Table of Debye temperature, elastic constant C44 and elastic constant C11 for crystals of two elements

For 10 crystals of two elements, the Debye temperature, elastic constant C44 and elastic constant C11 were calculated with PET-OMAD-S in UPET 0.3.1 and collected in the table below.

| crystal | structure | elastic Debye temperature (K) | C44 (GPa) | C11 (GPa) |
|---|---|---|---|---|
| HfSe | WC type | 350.95 | 130.01 | 216.07 |
| Au3Pd | Cu3Au type | 182.66 | 46.56 | 198.84 |
| RhTe2 | Pa-3 | 270.93 | 44.02 | 174.67 |
| BaSi2 | P6/mmm | 223.45 | 42.80 | 63.65 |
| In2S3 | R-3c | 265.75 | 19.92 | 121.09 |
| B2Te5 | I4/m | 235.32 | 19.65 | 64.74 |
| Ga2Au | antifluorite | 138.39 | 17.45 | 92.97 |
| Sn3P4 | P6_3/m | 208.78 | 16.26 | 56.45 |
| AlSb | NiAs type | 211.39 | 15.83 | 94.26 |
| CsBi2 | cubic Laves | 129.15 | 12.88 | 50.19 |

- HfSe showed the highest elastic constant C44 in the table (130.01 GPa), while the lowest elastic constant C44, 12.88 GPa, was found for CsBi2.
- The table showed a tendency for crystals of higher elastic constant C11 to have a higher elastic constant C44.
- The tendency did not hold for AlSb and BaSi2. With a higher elastic constant C11 (94.26 GPa against 63.65 GPa), AlSb nevertheless had the lower elastic constant C44 of the two (15.83 GPa against 42.80 GPa).